### Calculated formation energy and lattice parameter c for crystals of space group P-31m that contain boron

What follows is a table of 6 crystals of space group P-31m that contain boron. The formation energy and lattice parameter c in it were calculated at the PBE level with VASP.

| crystal | formation energy (eV/atom) | c (Å) |
|---|---|---|
| Cr10Ge6B | -0.037 | 4.84 |
| Co10Ge6B | -0.128 | 4.96 |
| V10Ge6B | -0.431 | 4.95 |
| V10Si6B | -0.627 | 4.86 |
| V4Co6Ge6B | -0.152 | 5.02 |
| Cr10Si6B | -0.326 | 4.68 |

If you sort by formation energy, Cr10Ge6B comes out on top with -0.037 eV/atom and V10Si6B at the bottom with -0.627 eV/atom. If you compare the formation energy column with the lattice parameter c column, there is no clear pattern between them in this set. The 3 crystals that contain vanadium have a mean formation energy of -0.403 eV/atom, and the rest have a mean of -0.164 eV/atom.